**Maximum atomic spin moment and maximum gap near the Fermi level of point defects in crystals that contain germanium**

The following table gives the maximum atomic spin moment and maximum gap near the Fermi level of 9 point defects in crystals that contain germanium, as calculated with RPBE in SIESTA. The calculations used structures that had previously been relaxed with PBEsol.

```
crystal     crystal structure                                      defect  max. spin moment of an atom (μB)  max. gap near the Fermi level (eV)
TiSiGeSnO8               Imm2                   P-doped, cell of 36 atoms                             0.717                                0.67
GeSnO4                P-42_1m                Ge vacancy, cell of 23 atoms                             0.616                                1.28
GeSnS4                    I-4                  Bi-doped, cell of 30 atoms                             0.199                                1.40
GeO2                 P4_2/mnm                Ge vacancy, cell of 23 atoms                             0.563                                1.70
MgZnGeO4                 Imma                Ge vacancy, cell of 27 atoms                             0.496                                2.12
Si3Ge3N8                   Pm  Ge vacancy (site 1 of 3), cell of 27 atoms                             1.020                                2.35
SrTiGeO5               P2_1/c                Sr vacancy, cell of 31 atoms                             0.602                                2.36
Si2GeN4                P2_1/m                   C-doped, cell of 28 atoms                             0.725                                2.56
Si4GeSnN8                  P1                   B-doped, cell of 28 atoms                             0.136                                2.83
```

Among these crystals, B-doped Si4GeSnN8 had the smallest maximum atomic spin moment (0.136 μB) and the Ge vacancy in Si3Ge3N8 the largest (1.020 μB). The maximum atomic spin moment did not follow the maximum gap near the Fermi level in any recognizable way among these crystals.

The crystals the Ge vacancy in Si3Ge3N8 and the Sr vacancy in SrTiGeO5 had nearly the same maximum gap near the Fermi level (2.35 eV and 2.36 eV) but clearly different values of maximum atomic spin moment (1.020 μB and 0.602 μB). Separating the 4 crystals that contain tin from the others gave a mean maximum atomic spin moment of 0.417 μB for the former and 0.681 μB for the latter.